## Crystals of space group P4/mmm: volume per atom and density

This table holds the volume per atom and density of 12 crystals of space group P4/mmm. The numbers come from AM05 calculations run in SIESTA. The mean atomic mass is taken from the formula. It is not a result of the calculations.

| crystal | volume per atom (Å³) | density (g/cm³) | mean atomic mass (u) |
|---|---|---|---|
| Cs2IBr | 44.433 | 4.416 | 118 |
| Sr2TiSnO6 | 12.770 | 5.693 | 44 |
| CsLiBr2 | 39.096 | 3.182 | 75 |
| SrGaNO2 | 12.374 | 5.458 | 41 |
| YAlN2 | 11.997 | 4.979 | 36 |
| LiZnAg2 | 14.828 | 8.065 | 72 |
| Mg3ZnS4 | 17.294 | 3.199 | 33 |
| Al2SnPbO6 | 10.487 | 7.535 | 48 |
| HfMoN2 | 10.662 | 11.776 | 76 |
| SrCaCu2O4 | 12.410 | 5.332 | 40 |
| ReWO6 | 13.543 | 7.143 | 58 |
| K2FeCuCl6 | 23.163 | 2.941 | 41 |

The density spans from 2.941 g/cm³ for K2FeCuCl6 to 11.776 g/cm³ for HfMoN2. As a rule, a higher density comes with a smaller volume per atom. There may be exceptions. The trend is not strict. For LiZnAg2 the density is 8.065 g/cm³, for YAlN2 it is 4.979 g/cm³. So LiZnAg2 has the higher density. But the volume per atom of LiZnAg2 (14.828 Å³) is larger than that of YAlN2 (11.997 Å³). LiZnAg2 is denser than YAlN2 because its atoms are heavier on average (72 u against 36 u). This outweighs its larger volume per atom. Density is mean atomic mass divided by volume per atom.